Crystals of space group R3m and their mean nearest-neighbour distance, effective electron mass and density

Below are mean nearest-neighbour distance, effective electron mass and density of 11 crystals of space group R3m, calculated with PBEsol using Quantum ESPRESSO. Calculations of this kind do not show whether all of these crystals can be made, and some exist only on paper.

| crystal | mean nearest-neighbour distance (Å) | electron mass (mₑ) | density (g/cm³) |
|---|---|---|---|
| MgAlGa3CdSe8 | 2.57 | 0.1 | 5.231 |
| GaInP2 | 2.40 | 0.1 | 4.499 |
| K4ZnAsP | 2.83 | 0.3 | 2.292 |
| Si3Ge5 | 2.40 | 0.3 | 4.288 |
| MgSiN2 | 1.78 | 0.3 | 3.078 |
| Y2ScGaN4 | 2.29 | 0.3 | 5.902 |
| Al4SbAs3 | 2.48 | 0.3 | 3.868 |
| CaMgSO | 2.41 | 0.3 | 3.019 |
| Al3In2AsP4 | 2.40 | 0.3 | 3.707 |
| InAgPt3O8 | 2.05 | 0.5 | 9.435 |
| Ti2Si3C5 | 1.92 | 0.7 | 3.524 |

- InAgPt3O8 and K4ZnAsP mark the two ends of the range in density, with 9.435 g/cm³ and 2.292 g/cm³.
- No clear trend links mean nearest-neighbour distance to density in this set.
- Averaged over the 3 crystals that contain indium, the density is 5.880 g/cm³. The remaining crystals average 3.900 g/cm³.